## Calculated mean nearest-neighbour distance, surface energy and work function for films with (0001) faces

What follows is a table of mean nearest-neighbour distance, surface energy and work function for 14 films with (0001) faces, computed with PBE in VASP.

| crystal | crystal structure | film | mean nearest-neighbour distance (Å) | surface energy (J/m²) | work function (eV) |
|---|---|---|---|---|---|
| Mg3Au(0001) | P6_3/mmc | 4.3 Å | 2.768 | 0.82 | 2.96 |
| La(0001) | hcp | 18.2 Å | 3.646 | 0.71 | 3.17 |
| Mg(0001) | R-3m | 13.1 Å | 3.184 | 0.55 | 3.71 |
| Sc3Cd(0001) | P6_3/mmc | 7.8 Å | 3.144 | 1.18 | 3.74 |
| Pb(0001) | hcp | 14.9 Å | 3.480 | 0.32 | 3.77 |
| MgAl2(0001) | CdI2 type | 21.5 Å | 2.920 | 0.92 | 4.03 |
| TaSi2(0001) | P6_222 | 11.0 Å | 2.595 | 2.37 | 4.20 |
| Mn3Sn(0001) | P6_3/mmc | 6.5 Å | 2.700 | 1.55 | 4.27 |
| Al3Pd2(0001) | P-3m1 | 15.7 Å | 2.560 | 1.45 | 4.31 |
| Fe3Co2(0001) | R-3m | 4.1 Å | 2.302 | 2.51 | 4.35 |
| Ag(0001) | hcp | 9.7 Å | 2.916 | 0.71 | 4.45 |
| TiPd3(0001) | P6_3/mmc | 4.5 Å | 2.539 | 1.54 | 4.96 |
| Co(0001) | P6_3/mmc | 4.0 Å | 2.391 | 2.05 | 4.98 |
| Eu2O3(0001) | P-3m1 | 11.9 Å | 2.344 | 0.63 | 5.29 |

There is a tendency for a larger mean nearest-neighbour distance to go with a smaller work function. It is a tendency, not a strict rule. An example that does not fit is Pb(0001), whose mean nearest-neighbour distance of 3.480 Å is larger than the 2.768 Å of Mg3Au(0001), while its work function, at 3.77 eV, is larger than the 2.96 eV of Mg3Au(0001). Another pair that does not fit is Ag(0001) and TaSi2(0001). Although Ag(0001) has the larger mean nearest-neighbour distance, at 2.916 Å versus 2.595 Å, its work function is larger: 4.45 eV against 4.20 eV for TaSi2(0001). The mean nearest-neighbour distance is almost identical for Fe3Co2(0001) and Eu2O3(0001), at 2.302 Å and 2.344 Å. Their work function is not: 4.35 eV for Fe3Co2(0001) and 5.29 eV for Eu2O3(0001). The mean nearest-neighbour distance ranges from 2.302 Å for Fe3Co2(0001) up to 3.646 Å for La(0001).